Mean nearest-neighbour distance, bulk modulus and minimum optical phonon frequency for a set of crystals that contain carbon

For 11 crystals that contain carbon, the mean nearest-neighbour distance, bulk modulus and minimum optical phonon frequency were calculated with SevenNet-l3i5 using SevenNet and are given below.

```
crystal      structure  mean nearest-neighbour distance (Å)  bulk modulus (GPa)  min. optical phonon at Γ (cm⁻¹)
Mn6GaAuC2       P4/mmm                               2.1017              171.86                              -35
Hf3V3Al6C10      P-3m1                               2.0752              198.56                               40
Hf4VCN4            R3m                               2.2152              251.04                               62
TaV2C3           P-6m2                               2.0389              222.54                               68
TaGaC2          P6_3mc                               2.0324              243.66                               70
Ga2CO            P-6m2                               2.0452              165.73                              113
NbSiC2             R3m                               1.9686              189.59                              147
TaSi2C3           Imm2                               1.9345              175.72                              151
Nb2C         CdI2 type                               2.2084              204.53                              163
HfVSiC             R3m                               2.2436              199.28                              165
Ti2Cr2C3          C2/m                               1.9984              183.23                              186
```

Among the crystals listed, Ti2Cr2C3 has the highest minimum optical phonon frequency, at 186 cm⁻¹, and Mn6GaAuC2 the lowest, at -35 cm⁻¹. Within this set, the mean nearest-neighbour distance gives no clear indication of the minimum optical phonon frequency. Although the mean nearest-neighbour distance is almost equal for Hf4VCN4 (2.2152 Å) and Nb2C (2.2084 Å), the minimum optical phonon frequency differs markedly, being 62 cm⁻¹ and 163 cm⁻¹ respectively. By convention, imaginary phonon frequencies are given as negative numbers in the table. A structure with such frequencies is not stable in the form considered.